The band gap and estimated Vickers hardness in this table rest on calculations with r2SCAN+D4 in the unnamed code and cover 9 crystals of three elements.

```
crystal,structure,band gap (eV),estimated Vickers hardness (GPa)
In3AsP2,I-4m2,0.74,4.9
GaAlSb2,Pmn2_1,1.07,5.1
GaIn3As4,P-43m,0.27,4.9
Ga4AsP3,Amm2,1.65,8.4
GaAlAs2,R3m,1.41,7.0
Ga3InAs4,P-43m,0.64,6.3
Al4AsP3,Amm2,1.66,7.6
GaAlSb2,R3m,0.72,5.1
GaAlP2,Pmn2_1,1.87,8.3
```

The mean estimated Vickers hardness is 7.3 GPa for the 4 crystals that contain phosphorus and 5.7 GPa for all other entries. A larger band gap generally goes along with a higher estimated Vickers hardness in this table, although the trend is not strict. One exception involves In3AsP2 and Ga3InAs4. The band gap of In3AsP2 (0.74 eV) exceeds that of Ga3InAs4 (0.64 eV), while its estimated Vickers hardness (4.9 GPa) is lower than that of Ga3InAs4 (6.3 GPa).